Here we give calculated minimum direct gap and effective hole mass for 8 crystals that contain tellurium. All values come from r2SCAN runs in VASP. Geometries were relaxed with r2SCAN+rVV10 before the runs reported here.

```
crystal           minimum direct gap (eV)  hole mass (mₑ)
SnBiSbTe4 (C2/m)                      0.6             0.2
Ge3Te2Se (P3m1)                       0.7             0.2
As2Te2Se (R-3m)                       0.7             0.3
ScGeBiTe4 (R3m)                       0.9             0.3
GeBiSbTe4 (R3m)                       0.4             0.5
W3Te5O (Cm)                           1.0             0.9
MoTeSe (P6_3mc)                       1.3             1.1
W2Te3S (Cm)                           1.1             1.3
```

On the whole, entries whose effective hole mass is larger also show a larger minimum direct gap. Despite an effective hole mass of 0.5 mₑ, larger than the 0.2 mₑ of Ge3Te2Se, GeBiSbTe4 has a minimum direct gap of 0.4 eV, which is smaller than the 0.7 eV of Ge3Te2Se. For the 3 crystals that contain germanium, the mean effective hole mass is 0.3 mₑ, compared with 0.8 mₑ for all other entries.

These results say nothing about whether each crystal can be made, and some are known only on paper.